## Calculated band gap, effective electron mass and effective hole mass for crystals of three elements

For 19 crystals of three elements, we calculated the band gap, effective electron mass and effective hole mass with PBE+D3, using Quantum ESPRESSO, and collect the results here. Prior to these calculations, each structure was relaxed using PBEsol. Mean atomic masses come from the chemical formulas, not from the calculations.

\begin{tabular}{lrrrrr}
\hline
crystal & structure & band gap (eV) & mean atomic mass (u) & electron mass (mₑ) & hole mass (mₑ) \\
\hline
Cd6Te5Se & Cm & 0.624 & 116 & 0.060 & 0.15 \\
LaTeF & P4/nmm & 0.488 & 95 & 0.392 & 0.38 \\
Zn6Te5Se & Cm & 1.153 & 92 & 0.097 & 0.20 \\
Cd5SeS4 & R3m & 0.747 & 77 & 0.105 & 0.32 \\
Mg6Te5Se & Cm & 2.288 & 72 & 0.182 & 0.44 \\
Ga2HgS4 & Ama2 & 0.700 & 67 & 0.214 & 0.42 \\
Al3Sb2As & P3m1 & 0.426 & 67 & 0.101 & 0.19 \\
Ga2AsP & P-4m2 & 1.112 & 61 & 0.076 & 0.15 \\
SiSn5C6 & P31m & 1.542 & 58 & 0.172 & 0.36 \\
AlAgCl4 & P-42c & 3.514 & 46 & 0.449 & 1.65 \\
Al2AsP & P-4m2 & 1.236 & 40 & 0.297 & 0.29 \\
Al2AsP & R3m & 1.376 & 40 & 0.321 & 0.28 \\
Si2SnC3 & Cmc2\_1 & 2.486 & 35 & 0.340 & 0.63 \\
RbInH4 & I-4m2 & 3.402 & 34 & 0.405 & 0.88 \\
KNa2Cl3 & Immm & 5.044 & 32 & 0.419 & 1.49 \\
AlBP2 & R3m & 0.469 & 25 & 0.330 & 0.35 \\
Li5SbO & F-43m & 0.823 & 25 & 0.133 & 0.26 \\
Li5AsO & F-43m & 0.473 & 18 & 0.091 & 0.22 \\
Li5PO & F-43m & 0.744 & 12 & 0.155 & 0.34 \\
\hline
\end{tabular}

Along the series Li5PO 0.34 mₑ, Li5AsO 0.22 mₑ, Li5SbO 0.26 mₑ, the effective hole mass goes up at some steps and down at others. On the whole, entries whose effective electron mass is larger also show a larger effective hole mass. Despite an effective electron mass of 0.321 mₑ, larger than the 0.172 mₑ of SiSn5C6, Al2AsP (R3m) has an effective hole mass of 0.28 mₑ, which is smaller than the 0.36 mₑ of SiSn5C6.